**Distance to the site's neighbours and change in volume per atom across point defects in crystals that contain cadmium**

The numbers below are calculated, not measured: distance to the site's neighbours and change in volume per atom for 8 point defects in crystals that contain cadmium, obtained with r2SCAN in the unnamed plane-wave code.

| crystal | crystal structure | defect | mean distance to neighbours (Å) | change in volume (%) |
|---|---|---|---|---|
| CdP2 | Pna2_1 | 12.5% Au | 2.48 | -1.681 |
| ZnCdO2 | P3m1 | Al-doped, cell of 48 atoms | 1.79 | -1.647 |
| Cd6Se5S | R3 | Au-doped, cell of 24 atoms | 2.58 | -0.893 |
| ZrCdSeC | P3m1 | Ti-doped, cell of 36 atoms | 1.79 | -0.888 |
| GaCd2AgTe4 | I-42m | Zn-doped, cell of 32 atoms | 2.65 | -0.437 |
| CdHg3Te4 | Pmm2 | 8.33% Ga | 2.69 | -0.097 |
| CdCu2GeTe4 | I-42m | In-doped, cell of 40 atoms | 2.84 | 0.910 |
| Mg2CdSeS2 | Cmc2_1 | Sb-doped, cell of 36 atoms | 2.80 | 1.823 |

The change in volume per atom ranges from -1.681 % for CdP2 with 12.5% Au up to 1.823 % for Sb-doped Mg2CdSeS2. Change in volume per atom and distance to the site's neighbours broadly move in the same direction in this set: a larger change in volume per atom tends to come with a larger distance to the site's neighbours.

Ti-doped ZrCdSeC and CdP2 with 12.5% Au go against the trend. The change in volume per atom is larger for Ti-doped ZrCdSeC (-0.888 % versus -1.681 %), but the distance to the site's neighbours of Ti-doped ZrCdSeC (1.79 Å) is smaller than that of CdP2 with 12.5% Au (2.48 Å). Compare Au-doped Cd6Se5S and Ti-doped ZrCdSeC. Their change in volume per atom is almost equal, -0.893 % and -0.888 %, while the distance to the site's neighbours is 2.58 Å for Au-doped Cd6Se5S and 1.79 Å for Ti-doped ZrCdSeC.